Gap between filled and empty levels and maximum atomic spin moment of point defects in crystals that contain silicon

The gap between filled and empty levels and maximum atomic spin moment of 10 point defects in crystals that contain silicon were calculated with PBE, using GPAW 26.7.0, and are given in the table. Before these runs, each structure was relaxed with PBEsol.

```
crystal	crystal structure	defect	gap between filled and empty levels (eV)	max. spin moment of an atom (μB)
SnSiO4	P-42_1m	Nb-doped, cell of 24 atoms	0.352	0.72
SiO2	C222_1	12.5% As	0.933	0.33
Si2GeSn3N8	Pm	Sn vacancy (site 2 of 3), cell of 27 atoms	0.030	0.29
Si3N4	P6_3/m	3.12% C	1.010	0.23
Zr2SiGeO8	P-4m2	Sb-doped, cell of 24 atoms	0.674	0.18
TiSiO4	P2	Ga-doped, cell of 36 atoms	0.000	0.10
HfSiC2	P3m1	Sb-doped, cell of 32 atoms	0.000	0.08
Si3Ge3N8	R3	N vacancy (next to 3 Ge), cell of 27 atoms	0.000	0.08
Mg2SiGeN4	P2_1	Ga-doped, cell of 32 atoms	0.000	0.07
SiSnC2	P3m1	C vacancy (site 4 of 6), cell of 35 atoms	0.000	0.01
```

On the whole, maximum atomic spin moment follows gap between filled and empty levels: the larger the gap between filled and empty levels, the larger the maximum atomic spin moment, with exceptions. Compare Si3N4 with 3.12% C and Nb-doped SnSiO4. Si3N4 with 3.12% C has a larger gap between filled and empty levels (1.010 eV vs 0.352 eV), but its maximum atomic spin moment is smaller: 0.23 μB vs 0.72 μB.